**Calculated electron affinity and band gap for films with (11-20) faces**

Listed below are 9 films with (11-20) faces together with their electron affinity and band gap. All values were obtained from LDA calculations performed in CP2K. Prior to these calculations, all structures had been relaxed using PBEsol.

```
crystal,crystal structure,film,electron affinity (eV),band gap (eV)
AlInO3(11-20),R3c,10.3 Å,5.22,1.7
In2PN(11-20),P3m1,7.6 Å,4.84,0.6
VGaC2(11-20),R3m,6.6 Å,4.16,0.4
AlGa2N3(11-20),P3m1,9.5 Å,4.16,1.9
CuH(11-20),wurtzite,8.5 Å,4.15,0.7
GaAlN2(11-20),P3m1,6.3 Å,3.88,2.3
AlN(11-20),wurtzite,9.3 Å,2.98,3.1
Si2Ge3Sn(11-20),P3m1,"4.1 Å, H-capped",2.83,2.0
YAlO3(11-20),R-3c,5.3 Å,2.74,4.0
```

- As a tendency, the band gap is smaller for crystals whose electron affinity is larger.
- One case that departs from this is AlInO3(11-20), whose electron affinity of 5.22 eV exceeds the 4.16 eV of VGaC2(11-20), while its band gap of 1.7 eV is larger than the 0.4 eV of VGaC2(11-20).
- AlInO3(11-20) shows the largest electron affinity in the set, 5.22 eV, while YAlO3(11-20) shows the smallest, 2.74 eV.